All values in the table are calculated. They cover the mean nearest-neighbour distance, band gap and formation energy of 8 crystals that contain magnesium and come from revPBE runs in VASP 6.6.1.

```
crystal             mean nearest-neighbour distance (Å)  band gap (eV)  formation energy (eV/atom)
Ca2MgGe2Pb (P-4m2)                                 3.07          0.000                     −0.2655
MgPb2SeS2 (P3m1)                                   2.87          0.709                     −0.7271
Mg2PbSe2S (P-3m1)                                  2.81          1.187                     −0.9614
Mg4TeS3 (Cm)                                       2.53          1.943                     −1.2119
MgZn5S6 (P3m1)                                     2.39          2.126                     −0.8537
Sr3MgNb2O9 (P-3m1)                                 2.15          2.794                     −2.7934
Mg3VO4 (Pm-3m)                                     2.15          0.620                     −2.2936
MgNb2Pb3O9 (P-3m1)                                 2.13          2.712                     −1.9712
```

- In most cases a crystal with a higher formation energy also has a larger mean nearest-neighbour distance.
- One exception is MgNb2Pb3O9, whose formation energy of −1.9712 eV/atom is higher than the −2.7934 eV/atom of Sr3MgNb2O9, whilst its mean nearest-neighbour distance, 2.13 Å, is smaller than 2.15 Å.
- The largest mean nearest-neighbour distance belongs to Ca2MgGe2Pb (3.07 Å), the smallest mean nearest-neighbour distance to MgNb2Pb3O9 (2.13 Å).